Using VASP with r2SCAN+rVV10, I calculated the lattice parameter a and lattice parameter b of 6 crystals of space group Pbcn, as listed below.

```
crystal  a (Å)  b (Å)
Te2C      6.48   8.34
Se2C      6.08   7.95
SnO2      4.72   5.73
HfO2      4.88   5.70
TiO2      4.54   5.51
GeO2      4.32   5.34
```

Crystals with a larger lattice parameter b mostly had a larger lattice parameter a as well. This did not hold for SnO2 compared with HfO2. With a larger lattice parameter b of 5.73 Å against 5.70 Å, SnO2 still had a smaller lattice parameter a, 4.72 Å against 4.88 Å. In terms of lattice parameter b, Te2C was at the top with 8.34 Å and GeO2 at the bottom with 5.34 Å.